This page collects calculated values of effective electron mass and minimum direct gap for 16 crystals that contain lead. All calculations were carried out in GPAW 26.7.0 with GLLB-SC. The crystal structures used here had previously been relaxed with PBEsol.

```
crystal	electron mass (mₑ)	minimum direct gap (eV)
SiPbO4 (I-4)	0.89	4.383
Pb2P2O7 (P2_1/c)	0.88	6.476
PbF2 (Pnma)	0.80	7.184
CdGePbSe4 (I-4)	0.79	2.681
PbF2 (fluorite)	0.74	7.334
SiPbS4 (I-4)	0.70	1.970
ZrGePb2N4 (Cm)	0.58	3.656
TlPbBrCl2 (Pmma)	0.54	3.930
CdGePbTe4 (I-4)	0.48	1.201
Si4PbC5 (I-4)	0.36	3.716
TlPbI2Br (P2_1/m)	0.36	3.172
MgPbSeS (R3m)	0.31	2.101
SnPb2TeSe2 (I4mm)	0.31	0.450
Zn5PbTe5Se (P3m1)	0.24	0.765
Pb3Te2S (I4/mmm)	0.19	0.723
CdPb5Te6 (C2/m)	0.19	1.331
```

The effective electron masses and minimum direct gaps broadly follow each other: where the effective electron mass is larger, the minimum direct gap is mostly larger too. The trend does not hold for SiPbS4 and Si4PbC5. Although the effective electron mass of SiPbS4 is larger (0.70 mₑ compared with 0.36 mₑ), its minimum direct gap of 1.970 eV is smaller than the 3.716 eV of Si4PbC5.

A second departure is seen for CdGePbSe4 relative to TlPbBrCl2: the effective electron mass of CdGePbSe4 is larger, 0.79 mₑ versus 0.54 mₑ, whereas its minimum direct gap is smaller, 2.681 eV versus 3.930 eV. Although their effective electron masses are almost equal, at 0.80 mₑ and 0.79 mₑ, PbF2 (Pnma) and CdGePbSe4 differ markedly in minimum direct gap: 7.184 eV against 2.681 eV.